**Calculated density, volume per atom, minimum direct gap and formation energy of crystals of space group Imm2 that contain oxygen**

The density, volume per atom, minimum direct gap and formation energy of 12 crystals of space group Imm2 that contain oxygen have been calculated with PBE, using GPAW 26.7.0. The results are collected in the following table.

| crystal | density (g/cm³) | volume per atom (Å³) | minimum direct gap (eV) | formation energy (eV/atom) |
|---|---|---|---|---|
| CaHfAl2O6 | 5.951 | 10.283 | 4.2 | −3.04 |
| SrTiAl2O6 | 4.525 | 10.476 | 2.1 | −2.83 |
| SrZrAl2O6 | 5.120 | 10.665 | 3.5 | −3.00 |
| SrHfAl2O6 | 6.475 | 10.670 | 4.0 | −2.99 |
| ZrTi2GeO8 | 4.852 | 11.055 | 1.5 | −2.71 |
| ZrHfTi2O8 | 5.782 | 11.810 | 2.5 | −3.19 |
| MgZn2O3 | 4.578 | 12.277 | 1.4 | −1.81 |
| Zn2CdO3 | 5.906 | 13.644 | 0.2 | −1.26 |
| ScPb2SbO6 | 8.072 | 13.929 | 2.9 | −1.84 |
| BaCaZr2O6 | 5.336 | 14.185 | 3.7 | −3.26 |
| Sr2ScBiO6 | 6.056 | 14.399 | 2.1 | −2.38 |
| Zn3SO2 | 4.952 | 14.541 | 0.5 | −1.16 |

A tendency is seen for the formation energy to fall as the minimum direct gap rises: a larger minimum direct gap mostly goes with a lower formation energy. Against the trend, a larger minimum direct gap is found for SrHfAl2O6 than for ZrHfTi2O8 (4.0 eV and 2.5 eV), whereas the formation energy of SrHfAl2O6 is higher: −2.99 eV/atom, compared with −3.19 eV/atom. For the 3 entries that contain zinc, the mean minimum direct gap comes to 0.7 eV. The other entries give a mean of 2.9 eV. It is known that PBE usually gives volumes slightly larger than measured, which leads to densities that are slightly too low.